The density, band gap and volume per atom of crystals of space group P2_1/c

The table below lists the density, band gap and volume per atom of 8 crystals of space group P2_1/c, as calculated with HSE06+D3 in VASP.

| crystal | density (g/cm³) | band gap (eV) | volume per atom (Å³) |
|---|---|---|---|
| H7C11N | 1.44 | 2.91 | 9.288 |
| H2C5S2N2 | 1.73 | 2.51 | 13.454 |
| H4SeCN2 | 1.96 | 4.90 | 13.050 |
| P2S3 | 2.19 | 3.31 | 24.002 |
| CdH6C2 | 2.42 | 4.86 | 10.858 |
| TeH3C4 | 2.64 | 2.81 | 14.031 |
| GeSeS | 3.70 | 2.74 | 27.471 |
| GeSe2 | 4.38 | 2.47 | 29.150 |

On the whole, where the volume per atom was larger, the density was higher too. One exception was H2C5S2N2, whose volume per atom of 13.454 Å³ was larger than the 10.858 Å³ of CdH6C2, while its density, 1.73 g/cm³, was lower than that of CdH6C2, 2.42 g/cm³. Density follows from two quantities: the mean atomic mass and the volume per atom. Dividing the first (in u) by the second (in Å³) and multiplying by 1.6605 yielded g/cm³. The largest volume per atom in the table was that of GeSe2 (29.150 Å³), and the smallest was that of H7C11N (9.288 Å³). Averaged over the 5 crystals that contain carbon, the volume per atom was 12.136 Å³, and over the remaining ones 26.874 Å³.